We begin with a table of 11 crystals of two elements. It shows the volume per atom and density of each crystal, calculated in GPAW with PBEsol+D3.

```
crystal,structure,volume per atom (Å³),density (g/cm³)
TiO,WC type,9.3,5.68
TiC,rock salt,9.8,5.09
Co3W,Cu3Au type,11.0,13.65
Fe3Ge,Fm-3m,11.1,9.02
CoPd3,Cu3Au type,13.4,11.72
Rh3Ir,Cu3Au type,13.4,15.52
NbRh,P4/mmm,14.9,10.88
Al2Pt,antifluorite,16.7,8.26
Ti3Sn,Cu3Au type,16.8,6.50
TaS2,CdI2 type,17.7,7.65
MgS,wurtzite,22.1,2.12
```

The density does not follow the volume per atom in any clear way here. Let us recall how density is obtained. We take the mean atomic mass, in u, and divide it by the volume per atom, in Å³. Multiplying by 1.6605 then gives the density in g/cm³.